Values of lattice parameter a, elastic constant C44 and Debye temperature were calculated for 7 crystals of space group P6/mmm that contain gallium using PET-OMAD-S in UPET and are tabulated here.

```
crystal	a (Å)	C44 (GPa)	elastic Debye temperature (K)
SrGa2Au3	5.83	27.7	191
SrGa2Ag3	5.73	28.2	232
SrGa2	4.29	24.9	262
LaGa2	4.27	42.9	283
SrGa2Pt3	5.61	57.7	287
SrGa2Ir3	5.56	82.9	316
YGa2	4.15	52.5	355
```

Crystals with a higher Debye temperature tend to have a smaller lattice parameter a, though not without exception. Compare SrGa2Pt3 and SrGa2: the Debye temperature is 287 K for SrGa2Pt3 and 262 K for SrGa2, so SrGa2Pt3 has the higher Debye temperature. Its lattice parameter a is nevertheless larger, at 5.61 Å against 4.29 Å. With Debye temperature values of 283 K and 287 K, LaGa2 and SrGa2Pt3 are close in Debye temperature. Their lattice parameter a values, 4.27 Å and 5.61 Å, are not.